## Crystals of space group P1, calculated volume per atom, Poisson's ratio and longitudinal speed of sound

We calculated the volume per atom, Poisson's ratio and longitudinal speed of sound of 8 crystals of space group P1 with PET-MAD-S 1.6, using UPET 0.3.1. The results are collected in the table. The mean atomic mass in the table was taken from the formula, not calculated.

```
crystal        volume per atom (Å³)  Poisson's ratio  mean atomic mass (u)  longitudinal speed of sound (km/s)
Ga2In4Sb3AsP2                28.387           0.2738                    92                                4.11
Zn2Pb2SbAsP2                 26.561           0.2909                   100                                3.80
Cd12TeSeS10                  26.333           0.3761                    78                                3.97
Zn2Sn2SbAsP2                 25.267           0.2613                    78                                4.47
AlIn5SbAs3N2                 23.295           0.3087                    81                                4.40
Zn2Ge2SbAsP2                 22.504           0.2517                    67                                4.91
Zn2Si2SbAsP2                 21.477           0.2389                    56                                5.50
MgZn3Si4N8                   10.363           0.2444                    28                                8.89
```

As a tendency, a larger volume per atom went with a lower longitudinal speed of sound in this table. The trend did not hold for Ga2In4Sb3AsP2 and Zn2Pb2SbAsP2: Ga2In4Sb3AsP2 had the larger volume per atom (28.387 Å³, against 26.561 Å³ for Zn2Pb2SbAsP2), but its longitudinal speed of sound, 4.11 km/s, was higher than that of Zn2Pb2SbAsP2, 3.80 km/s.

The longitudinal speed of sound was highest for MgZn3Si4N8 (8.89 km/s) and lowest for Zn2Pb2SbAsP2 (3.80 km/s). The longitudinal speed of sound fell steadily along Zn2Si2SbAsP2 5.50 km/s, Zn2Ge2SbAsP2 4.91 km/s, Zn2Sn2SbAsP2 4.47 km/s, Zn2Pb2SbAsP2 3.80 km/s, a series in which one element was replaced by the next one down its group.